**Table of mean nearest-neighbour distance and density for crystals of three elements**

For 10 crystals of three elements I computed the mean nearest-neighbour distance and density using PET-OMat-S as implemented in UPET. The values are collected below. The mean atomic mass is determined by the formula and is not a computed result.

| crystal | mean atomic mass (u) | mean nearest-neighbour distance (Å) | density (g/cm³) |
|---|---|---|---|
| Mg2SeS (Cm) | 39.91 | 2.5026 | 2.7 |
| K3GaF6 (Fm-3m) | 30.10 | 2.2296 | 2.9 |
| TiSiO4 (Cmmm) | 23.32 | 1.8398 | 4.1 |
| Ga4SbAs3 (Cm) | 78.18 | 2.5092 | 5.1 |
| Zr4CN3 (I4/mmm) | 52.37 | 2.3010 | 7.0 |
| TbGa5Co (P4/mmm) | 80.93 | 2.6293 | 7.7 |
| MnFe3Co2 (P4/mmm) | 56.72 | 2.4503 | 8.3 |
| Nb3WC2 (Cm) | 81.10 | 2.1665 | 9.7 |
| WMoC (Pna2_1) | 97.27 | 2.1119 | 12.8 |
| CdPt5P (P4/mmm) | 159.83 | 2.5533 | 16.5 |

Of all entries, CdPt5P comes out with the highest density (16.5 g/cm³), while Mg2SeS has the lowest (2.7 g/cm³). Crystals with a higher density mostly have a higher mean atomic mass as well, though not without exceptions. An exception I find is TiSiO4, whose density (4.1 g/cm³) is higher than that of Mg2SeS (2.7 g/cm³) while its mean atomic mass (23.32 u) is lower than that of Mg2SeS (39.91 u). Mg2SeS has the heavier atoms of the two and is still less dense than TiSiO4. The reason is that its atoms take up more room: 24.950 Å³ per atom against 9.360 Å³.